The calculations used PBEsol as implemented in VASP. They were carried out for 15 crystals that contain lithium. The table gives the resulting mean nearest-neighbour distance and band gap. Mean atomic masses come from the formulas alone. No calculation was needed for them.

```
crystal,mean nearest-neighbour distance (Å),band gap (eV),mean atomic mass (u)
Li3P (P6/mmm),2.44,0.87,13
KLiF2 (P4/mmm),2.46,5.64,21
Li2SeO4 (Cmcm),1.76,3.48,22
Li4ZnGeO4 (C2/m),1.86,0.00,23
Li6Br3N (P-3m1),2.33,2.02,30
Li4SiSnP4 (Amm2),2.39,0.00,30
LiBrF (I4/mmm),2.00,0.29,35
LiCo2AuO4 (C2/m),1.91,0.38,48
LiNbBi2O6 (Pm),2.02,2.47,61
LiLaVAs2 (Pmmm),2.66,0.00,69
LiInSe2 (R-3m),2.76,0.78,70
LiBiSe2 (P4mm),2.69,0.00,93
LiNiRhBi (F-43m),2.68,0.00,94
LiHg (CsCl type),2.83,0.00,104
LiAg5Pb2 (Pm),2.88,0.00,120
```

The mean atomic mass and the mean nearest-neighbour distance tend to rise together. This holds for most, though not necessarily all, entries. An exception appears with LiCo2AuO4 and KLiF2. With 48 u, LiCo2AuO4 has the higher mean atomic mass, while KLiF2 has 21 u. The mean nearest-neighbour distance of LiCo2AuO4, 1.91 Å, is smaller than the 2.46 Å of KLiF2. Sorted by mean nearest-neighbour distance, the table starts with Li2SeO4 at 1.76 Å. It ends with LiAg5Pb2 at 2.88 Å.

These calculations do not show whether every crystal here can be made. Some of them exist only on paper.